**Basal-plane lattice thermal conductivity at 300 K and mean nearest-neighbour distance for a set of crystals of space group P3m1**

The values of basal-plane lattice thermal conductivity at 300 K and mean nearest-neighbour distance below were calculated, not measured. They cover 15 crystals of space group P3m1 and were obtained with PET-OMat-S in UPET.

```
crystal     basal-plane lattice thermal conductivity at 300 K (W/(m K))  mean nearest-neighbour distance (Å)
InAlN2                                                               84                                 1.97
Ga8AsN7                                                              37                                 2.01
YAlN2                                                                16                                 2.01
Al2Ga2AsP3                                                           49                                 2.40
Ga6SbP5                                                              21                                 2.41
Al3SbP2                                                              29                                 2.43
AlGa2As2P                                                            32                                 2.43
Ga3InAs2P2                                                           14                                 2.45
Al2In2AsP3                                                           34                                 2.47
Al5InAs6                                                             29                                 2.50
Mg2ZnCdSe4                                                            6                                 2.57
CdHgS2                                                                3                                 2.58
ZnCd3Se4                                                              4                                 2.61
MgZnTe2                                                               8                                 2.72
BaMg2AsP                                                              5                                 2.79
```

On the whole, the mean nearest-neighbour distance drops as the basal-plane lattice thermal conductivity at 300 K rises. The tendency does not hold for Al2In2AsP3 and YAlN2. Al2In2AsP3 has a higher basal-plane lattice thermal conductivity at 300 K (34 W/(m K) vs. 16 W/(m K)). Its mean nearest-neighbour distance is nonetheless larger (2.47 Å vs. 2.01 Å). For the 7 crystals that contain aluminium, the mean basal-plane lattice thermal conductivity at 300 K is 39 W/(m K). For the rest it is 12 W/(m K). Of all entries, InAlN2 has the highest basal-plane lattice thermal conductivity at 300 K (84 W/(m K)). CdHgS2 has the lowest (3 W/(m K)).